## Computed densities of states near the Fermi level of crystals of four elements

For 20 crystals of four elements, the table gives the densities of states near the Fermi level calculated with PBE in GPAW 26.7.0. PBEsol was used beforehand to relax the crystal structures. The column for mean atomic mass is derived from the formula alone.

| crystal | DOS within 0.2 eV of the Fermi level (states/eV per atom) | mean atomic mass (u) |
|---|---|---|
| CoNi3SiPb3 (Pm) | 0.49 | 111 |
| BiAs3Te4Se2 (Imm2) | 0.56 | 110 |
| SrAg4BiP (R3m) | 0.19 | 108 |
| CeLuMgGe2 (Cmmm) | 1.33 | 97 |
| Hf2CuAuSi4 (P-4m2) | 0.40 | 91 |
| CoPtSiGe (Pmn2_1) | 0.21 | 89 |
| HfTiW2Si4 (Pm) | 0.34 | 88 |
| NiCuAgSn (Pmm2) | 0.41 | 87 |
| TaNiSiGe (Pmn2_1) | 0.67 | 85 |
| CrW3CN3 (Pm) | 0.51 | 82 |
| Zr2HfWSi4 (Pm) | 0.48 | 82 |
| Cd2SnSeS2 (Imm2) | 0.14 | 81 |
| RuWMoB2 (Cmmm) | 0.73 | 80 |
| Hf2Nb2WN5 (Immm) | 0.41 | 80 |
| Ti2Ta2Si3Ge (Pm) | 0.44 | 77 |
| LuYNi4Si4 (C2/m) | 0.60 | 61 |
| MnFeCoNi (Pmmm) | 1.34 | 57 |
| Ba2TiNbO6 (P4/mmm) | 0.20 | 51 |
| Sr2VGaN4 (P4mm) | 0.09 | 44 |
| FeNiBP (Pm) | 0.57 | 39 |

With 1.34 states/eV per atom, MnFeCoNi has the highest density of states near the Fermi level listed, while Sr2VGaN4 has the lowest at 0.09 states/eV per atom. Across the table, knowing the density of states near the Fermi level of a crystal says little about its mean atomic mass. A similar density of states near the Fermi level does not imply a similar mean atomic mass: CeLuMgGe2 and MnFeCoNi have 1.33 states/eV per atom and 1.34 states/eV per atom, but 97 u and 57 u.